**Bulk modulus, density and lattice parameter a of crystals with the rock-salt structure that contain nitrogen**

For 12 crystals with the rock-salt structure that contain nitrogen, the bulk modulus, density and lattice parameter a were calculated at the PET-OMat-S level using UPET. The results are collected in the following table.

```
crystal  bulk modulus (GPa)  density (g/cm³)   a (Å)
TaN                     297            15.01  4.4188
TiN                     278             5.34  4.2542
NbN                     269             8.03  4.4551
HfN                     255            13.72  4.5339
ZrN                     239             7.20  4.5959
AlN                     227             4.04  4.0682
ScN                     196             4.25  4.5181
TmN                     170            10.90  4.8124
HoN                     161            10.26  4.8755
TbN                     159             9.51  4.9433
LuN                     155            11.68  4.7538
LaN                     118             6.79  5.3079
```

Of all entries, TaN has the highest bulk modulus (297 GPa) and LaN the lowest (118 GPa). The bulk modulus and the lattice parameter a tend to run in opposite directions: where the bulk modulus is higher, the lattice parameter a is usually smaller. The trend does not hold for every pair. NbN has the higher bulk modulus (269 GPa against 227 GPa), yet its lattice parameter a is larger than that of AlN (4.4551 Å against 4.0682 Å). In the series TiN 278 GPa, ZrN 239 GPa, HfN 255 GPa, one element moves down a group of the periodic table, but the bulk modulus does not change in one direction throughout.